Computed values for crystals that contain sulfur: mean nearest-neighbour distance, density and band gap

This table lists the mean nearest-neighbour distance, density and band gap of 9 crystals that contain sulfur. All values were calculated with PBEsol in VASP.

```
crystal            mean nearest-neighbour distance (Å)  density (g/cm³)  band gap (eV)
Mg3ZnSe2S2 (Cmm2)                                 2.42             3.20           2.29
K5Na3S4 (P-43m)                                   3.04             1.84           2.29
BeAg2SiS4 (I-4)                                   2.21             4.26           2.17
Mg2SeS (Fmmm)                                     2.62             3.53           2.04
KY3TeSeS3 (P-6)                                   2.65             2.87           1.06
Cd5SeS4 (I-4m2)                                   2.54             5.02           0.84
Zr2SiGeS8 (Pmmm)                                  2.38             3.62           0.00
CoNiS3 (R-3)                                      2.21             5.12           0.00
Sc2CuSO3 (P-6m2)                                  2.07             3.84           0.00
```

For K5Na3S4 the mean nearest-neighbour distance is 3.04 Å. No crystal in the table goes above that. For Sc2CuSO3 it is 2.07 Å, and none goes below. The mean nearest-neighbour distance and the density tend to move in opposite directions in this table. A crystal with a larger mean nearest-neighbour distance will most often have a lower density. A few may break the pattern. Not every pair follows the trend. For Cd5SeS4 the mean nearest-neighbour distance is 2.54 Å and the density is 5.02 g/cm³. For Zr2SiGeS8 they are 2.38 Å and 3.62 g/cm³. So Cd5SeS4 has the larger mean nearest-neighbour distance, but its density is higher.